# On the formation energy and mean nearest-neighbour distance of crystals that contain tungsten

Calculated values of the formation energy and mean nearest-neighbour distance are given below for 20 crystals that contain tungsten. They were obtained with PBEsol, using VASP 6.6.1.

\begin{tabular}{lrr}
\hline
crystal & formation energy (eV/atom) & mean nearest-neighbour distance (Å) \\
\hline
AgW (Cmmm) & 0.635 & 2.66 \\
W2Mo4Si3 (C2) & 0.369 & 2.41 \\
WSe3 (ReO3 type) & 0.245 & 2.44 \\
TiCo2W (P4/mmm) & -0.149 & 2.56 \\
MnWSi2 (Amm2) & -0.150 & 2.39 \\
Zr2V2ReW (C2/m) & -0.242 & 2.75 \\
VWSi (P-62m) & -0.310 & 2.49 \\
RuWMoB2 (Cmmm) & -0.316 & 2.16 \\
W3Mo2N5 (P-6m2) & -0.398 & 2.16 \\
Nb3WC4 (Pm-3m) & -0.433 & 2.21 \\
MnW2B2 (P4/mbm) & -0.459 & 2.13 \\
V2WMoSi8 (Cmm2) & -0.530 & 2.55 \\
Nb2WCN2 (C2) & -0.906 & 2.20 \\
HfWN2 (Cm) & -1.021 & 2.19 \\
Cu2WO4 (spinel) & -1.227 & 1.92 \\
Ba2CaWS6 (I4/m) & -1.436 & 2.55 \\
ReWPb2O6 (Fm-3m) & -1.440 & 2.14 \\
WSnO5 (I4mm) & -1.758 & 1.86 \\
Sr2NiWO6 (Fm-3m) & -2.403 & 2.10 \\
Ti2NbWO8 (Immm) & -2.717 & 1.97 \\
\hline
\end{tabular}

The formation energy tends to be higher where the mean nearest-neighbour distance is larger. An exception is provided by Ba2CaWS6 and RuWMoB2. The mean nearest-neighbour distance is larger for Ba2CaWS6, at 2.55 Å compared with 2.16 Å, yet the formation energy of Ba2CaWS6 is lower, at -1.436 eV/atom compared with -0.316 eV/atom.

Not all of the crystals considered here are necessarily accessible in practice. Calculations of this kind do not decide that question, and some of the crystals exist only on paper.